### Calculated density and lattice parameter a for crystals of space group P4/nmm that contain tin

The table gives calculated values of the density and lattice parameter a for 14 crystals of space group P4/nmm that contain tin. The calculations were done in VASP with r2SCAN. Unlike the other columns, the mean atomic mass was not calculated in the runs but simply worked out from the formula.

\begin{tabular}{lrrr}
\hline
crystal & mean atomic mass (u) & density (g/cm³) & a (Å) \\
\hline
CsSnP & 94.2 & 3.7 & 4.98 \\
LiSnP & 52.2 & 3.9 & 3.83 \\
SnClF & 57.7 & 4.9 & 4.00 \\
SrMnSn & 87.1 & 5.1 & 4.68 \\
Sn2SeS & 87.1 & 5.2 & 4.20 \\
SiSnSe & 75.3 & 5.5 & 3.60 \\
Al6AuSn & 59.7 & 5.7 & 4.11 \\
Sn2TeSe & 111.0 & 6.2 & 4.39 \\
CaCu2Sn2 & 80.9 & 6.4 & 4.37 \\
SnPbSe2 & 121.0 & 7.1 & 4.30 \\
SnPbTe2 & 145.3 & 7.2 & 4.56 \\
LaCu2Sn2 & 100.7 & 7.8 & 4.49 \\
BaAu2Sn2 & 153.7 & 9.7 & 4.84 \\
NiAg2Sn & 98.3 & 9.8 & 4.24 \\
\hline
\end{tabular}

CsSnP has the largest lattice parameter a in the table (4.98 Å), while the smallest lattice parameter a belongs to SiSnSe (3.60 Å). There is a general tendency for the lattice parameter a and the mean atomic mass to rise together, so a larger lattice parameter a usually comes with a higher mean atomic mass.

SrMnSn and SnPbSe2 go against this tendency. SrMnSn has the larger lattice parameter a of the two (4.68 Å against 4.30 Å), but its mean atomic mass (87.1 u) is lower than that of SnPbSe2 (121.0 u). Another case that does not fit is the comparison of CsSnP with Sn2TeSe. Here CsSnP reaches a larger lattice parameter a of 4.98 Å, compared with 4.39 Å for Sn2TeSe, and yet its mean atomic mass of 94.2 u is lower than the 111.0 u of Sn2TeSe.